## Data for films with (001) faces: calculated ionisation energy and band gap

The following data cover 10 films with (001) faces. For each, the table gives the ionisation energy and band gap, calculated with r2SCAN in GPAW. The crystal structures were relaxed beforehand with PBE, a different method from the one used for the values here.

```
crystal,crystal structure,film,ionisation energy (eV),band gap (eV)
ScN(001),rock salt,4.5 Å,3.51,0.91
Ge(001),diamond,"13.0 Å, H-capped",4.80,0.98
MgCdS2(001),–,"10 Å, Cd at the surface",4.98,0.75
GeSn(001),Pmma,"6.3 Å, H-capped",5.12,0.83
Si(001),diamond,"9.6 Å, H-capped",5.27,1.55
Hg(001),–,"8 Å, Hg at the surface",5.43,1.49
KF(001),rock salt,10.8 Å,6.35,5.94
HfCdO3(001),C2/m,21.2 Å,6.40,3.02
NaBr(001),rock salt,12.1 Å,6.75,4.99
SiO2(001),rutile,8.1 Å,7.20,3.30
```

The highest ionisation energy in the table belongs to SiO2(001) (7.20 eV). The lowest ionisation energy belongs to ScN(001) (3.51 eV). The band gap and the ionisation energy tend to go together here. Where the band gap is larger, the ionisation energy is mostly higher as well. Compare ScN(001) with MgCdS2(001): the band gap of ScN(001) is larger (0.91 eV against 0.75 eV), while its ionisation energy is lower (3.51 eV against 4.98 eV). This runs against the tendency.